### Maximum gap near the Fermi level and defect formation energy of chlorine vacancies

The maximum gap near the Fermi level and defect formation energy of 8 chlorine vacancies were calculated with PBE in CP2K 2026.2, and the results are collected in the following table.

```
crystal      crystal structure                                                               defect  max. gap near the Fermi level (eV)  defect formation energy (eV)
LuBi2ClO4               P4/mmm                                         Cl vacancy, cell of 31 atoms                               0.822                          3.10
NaAg3Br2Cl2               P4mm                 Cl vacancy (next to 5 Ag and 1 Na), cell of 31 atoms                               0.983                          2.12
Ca3PCl3                  Pm-3m                                         Cl vacancy, cell of 27 atoms                               1.207                          4.56
KSn2Cl5                 I4/mcm                           Cl vacancy (1-fold site), cell of 31 atoms                               1.736                          2.81
CsK3Cl4                  Pm-3m                           Cl vacancy (next to 6 K), cell of 31 atoms                               3.654                          4.52
LaCl3                   P6_3/m                                         Cl vacancy, cell of 23 atoms                               3.779                          0.61
BaCl2                     Pnma                          Cl vacancy (12-fold site), cell of 23 atoms                               4.005                          0.42
KCl                       Immm  Cl vacancy, −1% biaxial strain in the (110) plane, cell of 31 atoms                               4.080                          4.66
```

Among these crystals, the Cl vacancy in KCl has the highest defect formation energy (4.66 eV) and the Cl vacancy in BaCl2 the lowest defect formation energy (0.42 eV). Neither a rising nor a falling trend of the maximum gap near the Fermi level with the defect formation energy can be identified in these data.

The pure elements serve as the reference for the exchanged atoms, and all defects are neutral.